## Band gap and electron affinity in a set of films that contain mercury

Below are the band gap and electron affinity of 6 films that contain mercury. They were calculated with PBE0@PBE. The program was GPAW. The structures used here were not relaxed with the same method. Their relaxation had been done with r2SCAN.

```
crystal         crystal structure    film  band gap (eV)  electron affinity (eV)
K4HgP2(11-20)                R-3m  11.2 Å            1.8                   1.673
HgP4(010)                  P2_1/c  10.4 Å            1.7                   3.837
KHgS(001)                    C2/m  21.3 Å            2.4                   1.494
Cd5HgS6(010)                   Cm  18.9 Å            2.6                   4.215
Cd2HgTe2S(010)               Imm2   4.5 Å            2.9                   3.188
Cd2HgS3(11-20)               P3m1   4.1 Å            3.4                   3.457
```

The electron affinity ranges from 1.494 eV for KHgS(001) to 4.215 eV for Cd5HgS6(010). In this table, the electron affinity and the band gap show no clear relation. The 3 crystals that contain cadmium have a mean electron affinity of 3.620 eV. The remaining crystals have a mean of 2.335 eV.